Listed are 13 films with (001) faces and their mean nearest-neighbour distance and work function. The calculations used r2SCAN and were carried out in the unnamed code.

| crystal | crystal structure | film | mean nearest-neighbour distance (Å) | work function (eV) |
|---|---|---|---|---|
| ThPd(001) | Pnma | 11.6 Å | 2.9042 | 2.99 |
| AlAs(001) | rock salt | 13.1 Å | 2.5792 | 4.83 |
| RuP3(001) | P-1 | 3.6 Å | 2.2274 | 5.18 |
| AlIn2Fe4(001) | – | 10 Å, In at the surface | 2.5362 | 4.00 |
| AlPd8(001) | – | 8 Å, Al at the surface | 2.6350 | 4.96 |
| TiSe(001) | Pnma | 12.5 Å | 2.5394 | 3.96 |
| TiC(001) | rock salt | 10.7 Å | 2.1243 | 4.60 |
| PdSe2(001) | Pa-3 | 15.8 Å | 2.4538 | 5.03 |
| ZrN(001) | rock salt | 11.4 Å | 2.2525 | 2.17 |
| ZrTiAg(001) | – | 12 Å, Ti at the surface | 2.8980 | 4.04 |
| Ta2NbC3(001) | Immm | 18.9 Å | 2.1916 | 4.07 |
| Ti2AlO5(001) | Cmcm | 14.5 Å | 1.8574 | 3.17 |
| TiW(001) | P2_1/m | 10.3 Å | 2.6153 | 3.44 |

- No clear trend links the mean nearest-neighbour distances to the work functions in these data.
- ZrTiAg(001) and Ta2NbC3(001) have nearly the same work function, 4.04 eV and 4.07 eV, but clearly different mean nearest-neighbour distances: 2.8980 Å and 2.1916 Å.
- The mean nearest-neighbour distance ranges from 1.8574 Å for Ti2AlO5(001) to 2.9042 Å for ThPd(001).